Below are the ionisation energy and minimum direct gap of 11 films that contain indium. All values come from PBE calculations run in SIESTA. Geometries were taken from a prior relaxation with LDA.

```
crystal            crystal structure    film  ionisation energy (eV)  minimum direct gap (eV)
InGaZnO4(11-20)                  R3m   8.2 Å                   5.947                    1.755
AlIn4As2P3(11-20)                R3m   4.1 Å                   5.242                    2.075
InP(10-10)                  wurtzite   3.6 Å                   5.176                    2.088
ScInCdO4(11-20)                  R3m   8.5 Å                   5.175                    1.730
InAs(11-20)                 wurtzite   6.4 Å                   5.148                    1.417
AlInSbAs(11-20)                 P3m1   4.3 Å                   5.119                    1.666
Al4InSbAs4(010)                 Imm2   4.1 Å                   4.987                    1.581
In5SbAs2P2(100)                I-4m2   4.3 Å                   4.634                    1.260
Sc2AlIn3N6(010)                 C2/m  14.3 Å                   3.717                    0.734
Sc2InN3(11-20)                  P3m1   5.2 Å                   3.671                    1.090
ScInN2(110)                   P4/mmm  11.3 Å                   3.607                    0.707
```

The highest ionisation energy in the table belongs to InGaZnO4(11-20), at 5.947 eV, and the lowest to ScInN2(110), at 3.607 eV. The ionisation energy and the minimum direct gap tend to rise together: a higher ionisation energy usually goes with a larger minimum direct gap. InGaZnO4(11-20) and InP(10-10) go against this tendency. The ionisation energy of InGaZnO4(11-20) is higher (5.947 eV against 5.176 eV), yet its minimum direct gap is smaller: 1.755 eV against 2.088 eV. The mean ionisation energy is 3.665 eV for the 3 crystals that contain nitrogen and 5.178 eV for the others.